### Crystals of space group Pmn2_1 compared by formation energy, volume per atom and density

The table lists the formation energy, volume per atom and density of 8 crystals of space group Pmn2_1, which we calculate with PET-MAD-S 1.6 in UPET 0.3.1. The mean atomic mass is fixed by the formula and needs no calculation. These calculations leave open whether all the crystals can be made, since some of them are known only from theory.

```
crystal,formation energy (eV/atom),volume per atom (Å³),mean atomic mass (u),density (g/cm³)
Mg2TeSe,-1.260,29.86,63.8,3.5
MgCd2S3,-1.111,24.42,57.6,3.9
Li2AlAgN2,-0.524,10.53,29.5,4.6
Zr2AlP,-0.998,17.95,60.1,5.6
InCuSe2,-0.499,24.64,84.1,5.7
PtIrSiGe,-0.577,15.29,122.0,13.2
GaPt2Sb,-0.530,17.95,145.4,13.4
HfWCN,-0.754,11.25,97.1,14.3
```

The density mostly increases along with the mean atomic mass: a higher mean atomic mass usually comes with a higher density. The tendency does not hold for Mg2TeSe and Li2AlAgN2. With a mean atomic mass of 63.8 u, Mg2TeSe exceeds Li2AlAgN2 (29.5 u) in this respect, but its density of 3.5 g/cm³ is lower than that of Li2AlAgN2, which is 4.6 g/cm³. Density is the mean atomic mass over the volume per atom. For Mg2TeSe, the volume per atom of 29.86 Å³, against 10.53 Å³ for Li2AlAgN2, outweighs the heavier atoms, so Mg2TeSe is the less dense crystal. The density ranges from 3.5 g/cm³ for Mg2TeSe to 14.3 g/cm³ for HfWCN.